Calculations with r2SCAN in the unnamed plane-wave code were carried out for 12 crystals that contain oxygen. The resulting net spin moment per atom, degree of spin polarisation near the Fermi level and density of states near the Fermi level are summarized in the table. The geometries used here had been obtained beforehand by relaxation with PBE. The column of mean atomic masses is given by the formula of each crystal rather than by the calculations.

```
crystal             net moment per atom (μB)  degree of spin polarisation (%)  DOS within 0.2 eV of the Fermi level (states/eV per atom)  mean atomic mass (u)
VO2 (rutile)                           0.333                            100.0                                                      0.460                  27.6
Mg3Cu2O5 (Immm)                        0.200                            100.0                                                      0.505                  28.0
YTiAl2O6 (P4/mmm)                      0.100                            100.0                                                      0.131                  28.7
ScMnO3 (R-3c)                          0.800                            100.0                                                      0.106                  29.6
MgCuO2 (Pmn2_1)                        0.250                             97.1                                                      0.504                  30.0
SrCaVO4 (I4mm)                         0.142                             95.8                                                      0.279                  34.7
FeO (NiAs type)                        2.000                            100.0                                                      0.509                  35.9
La2AlRuO6 (I4/m)                       0.100                             99.8                                                      0.369                  50.2
BaSrRu2O6 (I-42m)                      0.408                             76.2                                                      0.264                  52.3
Ba2MoGeO6 (P4/mmm)                     0.124                             55.1                                                      0.181                  53.9
TiRu2BiO6 (R3)                         0.100                             97.8                                                      0.452                  55.5
FeSnBi2O6 (Cm)                         0.402                             69.6                                                      0.118                  68.9
```

Within this set, the net spin moment per atom cannot be inferred from the degree of spin polarisation near the Fermi level, as no clear trend connects the two. The net spin moment per atom of FeO is 2.000 μB, that of La2AlRuO6 is 0.100 μB, although their degrees of spin polarisation near the Fermi level are close, at 100.0 % and 99.8 %.